Using r2SCAN as implemented in VASP, the band gaps of 7 crystals of space group P-3 were calculated. The results are shown below. The crystal structures had been relaxed with PBEsol before these calculations. The mean atomic mass is taken from the formula of each crystal, not from the calculations.

| crystal | mean atomic mass (u) | band gap (eV) |
|---|---|---|
| K2TiSb2S6 | 51.1 | 0.9 |
| K2SnAs2S6 | 49.0 | 1.6 |
| K2ZrSb2S6 | 55.0 | 1.8 |
| K2HfSb2S6 | 63.0 | 2.1 |
| CsSbP2O8 | 37.1 | 3.8 |
| BaLi2MgAs2O8 | 32.4 | 4.6 |
| BaLi2MgP2O8 | 26.1 | 6.8 |

- BaLi2MgP2O8 shows the largest band gap in the table (6.8 eV), while the smallest belongs to K2TiSb2S6 (0.9 eV).
- Crystals with a higher mean atomic mass mostly have a smaller band gap.
- Not every pair follows the pattern. For K2HfSb2S6 and K2TiSb2S6, the mean atomic masses are 63.0 u and 51.1 u, so K2HfSb2S6 has the higher mean atomic mass, yet the band gaps are 2.1 eV and 0.9 eV, and the band gap of K2HfSb2S6 is the larger one.
- For K2TiSb2S6 0.9 eV, K2ZrSb2S6 1.8 eV, K2HfSb2S6 2.1 eV, where a single element moves down its group, the band gap rises from each crystal to the next.